# Calculated maximum atomic spin moment and band gap of crystals that contain fluorine

Calculations with r2SCAN+rVV10 in VASP yield the maximum atomic spin moment and band gap of 11 crystals that contain fluorine, which the table collects. The geometries come from an earlier relaxation with r2SCAN. Only the mean atomic mass comes from the formula. It is not an outcome of the calculations.

| crystal | structure | max. spin moment of an atom (μB) | mean atomic mass (u) | band gap (eV) |
|---|---|---|---|---|
| Zn3CoF8 | C2/m | 2.77 | 34 | 1.95 |
| CoF2 | P4_2/mnm | 2.74 | 32 | 1.73 |
| NiF2 | P4_2/mnm | 1.74 | 32 | 2.98 |
| KCoF3 | P4/mmm | 2.73 | 31 | 0.00 |
| KNiF3 | cubic perovskite | 1.80 | 31 | 2.39 |
| MgZn2CoF8 | P-1 | 2.77 | 30 | 1.94 |
| TiF2 | fluorite | 1.72 | 29 | 1.12 |
| K2MgNiF6 | P4/mmm | 1.78 | 28 | 2.81 |
| Mg2ZnCoF8 | P-1 | 2.77 | 27 | 1.94 |
| KMnCO3F | P-6m2 | 4.62 | 25 | 2.84 |
| Mg3CoF8 | C2/m | 2.77 | 24 | 1.94 |

The band gap ranges from 0.00 eV for KCoF3 to 2.98 eV for NiF2. The table shows no clear relation between band gap and maximum atomic spin moment. Although the band gap of K2MgNiF6 (2.81 eV) is close to that of KMnCO3F (2.84 eV), their maximum atomic spin moments differ clearly, at 1.78 μB and 4.62 μB.